I calculated the mean nearest-neighbour distance, bulk modulus and minimum optical phonon frequency of 8 crystals that contain barium with MACE-MPA-0, using MACE, and collected the results in the table below.

| crystal | structure | mean nearest-neighbour distance (Å) | bulk modulus (GPa) | min. optical phonon at Γ (cm⁻¹) |
|---|---|---|---|---|
| Ba3P | P6_3/mcm | 3.138 | 6.98 | 32.7 |
| BaMgGa | P4/nmm | 3.132 | 24.13 | 61.6 |
| BaSrH4 | P4/mmm | 2.603 | 31.79 | 96.8 |
| BaPbSO2 | P4/mmm | 2.487 | 48.71 | -179.1 |
| Ba3ZrSn2O9 | Cmmm | 2.261 | 136.01 | 75.5 |
| BaZrNbPbO6 | Pmmm | 2.248 | 155.39 | -88.6 |
| Ba2Sn3O8 | C2/m | 2.170 | 91.98 | 89.4 |
| Ba2MoGeO6 | P4/mmm | 2.157 | 135.11 | -179.8 |

Of all the crystals here, BaZrNbPbO6 has the highest bulk modulus (155.39 GPa) and Ba3P the lowest bulk modulus (6.98 GPa). I see a tendency for crystals with a higher bulk modulus to have a smaller mean nearest-neighbour distance, with some exceptions. Compare Ba3ZrSn2O9 with Ba2Sn3O8. With 136.01 GPa against 91.98 GPa, Ba3ZrSn2O9 has a higher bulk modulus, yet its mean nearest-neighbour distance of 2.261 Å is larger than the 2.170 Å of Ba2Sn3O8.

A note on the phonon frequencies: negative entries stand for imaginary frequencies, and any such entry means that the structure is unstable in this form. Calculations of this kind do not show whether all of these crystals can be made, and some of them exist only on paper.